# Density and mean nearest-neighbour distance of crystals that contain gold

This table holds density and mean nearest-neighbour distance for 14 crystals that contain gold. The values come from rev-vdW-DF2 calculations run in CP2K. The mean atomic mass needs no calculation, since the formula already fixes it.

```
crystal        structure  mean atomic mass (u)  density (g/cm³)  mean nearest-neighbour distance (Å)
HfAu2             I4/mmm                190.81            17.31                                 2.90
Au6SnSb             Pmm2                177.79            14.54                                 2.89
InAu2             I4/mmm                169.59            14.45                                 2.85
YAu2              I4/mmm                160.95            12.90                                 3.00
CuAu2Sn          Heusler                144.05            12.97                                 2.88
AuBiSe2             P3m1                140.97             7.82                                 2.74
Au2ICl              P4mm                139.07             8.84                                 2.85
InAu2PdSn4          P2/m                136.25             9.08                                 2.80
YAuSn       half-Heusler                134.86             8.84                                 2.91
Au2Ge2Te5          P-3m1                130.80             8.18                                 2.93
KAuTe           P6_3/mmc                121.22             6.39                                 3.06
LiAuSb            P4/nmm                108.56             7.84                                 2.82
LiAuSb            P4_222                108.56             7.76                                 2.82
Li2Au                R3m                 70.28             6.89                                 2.71
```

In most pairs, the crystal with the higher density also has the higher mean atomic mass. The tendency does not hold for YAuSn and AuBiSe2. The density of YAuSn is higher, at 8.84 g/cm³ against 7.82 g/cm³, but its mean atomic mass is lower: 134.86 u against 140.97 u. The lower density of AuBiSe2 comes from its larger volume per atom: 29.9 Å³ for AuBiSe2 and 25.3 Å³ for YAuSn. This outweighs the heavier atoms of AuBiSe2.